The table lists the electron affinity and minimum direct gap of 17 single layers. All values were calculated with PBEsol in GPAW.

```
crystal,electron affinity (eV),minimum direct gap (eV)
WSe2,3.470,1.7
SnBrN,4.702,1.6
Ge2Bi2S5,5.150,0.7
MgBr2,2.517,4.8
Ga3Tl3Se4S2,4.650,1.2
Mg2Br3Cl,3.187,3.5
Sb2PICl2,4.103,1.1
BiSb3S6,5.229,1.0
SrBiS2F,4.405,0.7
CdBiS2Cl,4.674,1.2
W3MoSe8,3.619,1.6
LiSbTeSe,4.267,0.2
Sb,3.648,1.7
CaZnCl4,3.688,4.3
HfSe3,5.017,0.5
In2Sb2Te3S3,4.748,0.4
TaReSe2S2,4.208,1.4
```

A larger electron affinity tended to go with a smaller minimum direct gap in this table. Not every pair followed it. BiSb3S6 had a larger electron affinity than LiSbTeSe (5.229 eV against 4.267 eV), but a minimum direct gap of 1.0 eV, which was larger than the 0.2 eV of LiSbTeSe. Another exception was found for SnBrN, which had a larger electron affinity than Sb2PICl2 (4.702 eV and 4.103 eV) but a minimum direct gap that was larger (1.6 eV and 1.1 eV). The 7 crystals that contain sulfur had a mean electron affinity of 4.723 eV, the others one of 3.822 eV.